Calculated isotopically pure lattice thermal conductivity at 300 K and elastic constant C11 for crystals of space group P3m1

16 crystals of space group P3m1 were calculated with PET-OMat-S in UPET. The table gives their isotopically pure lattice thermal conductivity at 300 K and elastic constant C11.

\begin{tabular}{lrr}
\hline
crystal & lattice thermal conductivity at 300 K, single isotopes (W/(m K)) & C11 (GPa) \\
\hline
TiSi2C3 & 114.23 & 362.5 \\
Al3AsP2 & 47.28 & 143.8 \\
Al4AsP3 & 44.00 & 141.9 \\
Al3Ga2InP6 & 29.13 & 135.3 \\
AlGaBAs3 & 20.36 & 132.8 \\
Al6SbP5 & 26.95 & 127.5 \\
Al2GaAs3 & 36.36 & 124.3 \\
Al3GaIn2As6 & 15.40 & 104.3 \\
SrMg2AsP & 5.00 & 99.8 \\
Zn5CdSe2S4 & 7.52 & 98.5 \\
Zn5HgSe2S4 & 2.81 & 96.4 \\
Al4Sb3As & 23.58 & 92.8 \\
MgZnSe2 & 11.80 & 76.2 \\
CdHgS2 & 2.42 & 74.1 \\
In2SbAs & 8.21 & 70.4 \\
MgCdHgSe3 & 2.14 & 68.5 \\
\hline
\end{tabular}

Where the isotopically pure lattice thermal conductivity at 300 K is higher, the elastic constant C11 is usually higher too. Counterexample: Al4Sb3As, isotopically pure lattice thermal conductivity at 300 K 23.58 W/(m K), elastic constant C11 92.8 GPa, against SrMg2AsP, isotopically pure lattice thermal conductivity at 300 K 5.00 W/(m K), elastic constant C11 99.8 GPa. The isotopically pure lattice thermal conductivity at 300 K is higher for Al4Sb3As, the elastic constant C11 lower. 3 entries contain mercury. Their isotopically pure lattice thermal conductivity at 300 K averages 2.46 W/(m K), compared with 29.99 W/(m K) for the others. Of all entries, TiSi2C3 reaches the highest isotopically pure lattice thermal conductivity at 300 K (114.23 W/(m K)), while MgCdHgSe3 has the lowest (2.14 W/(m K)).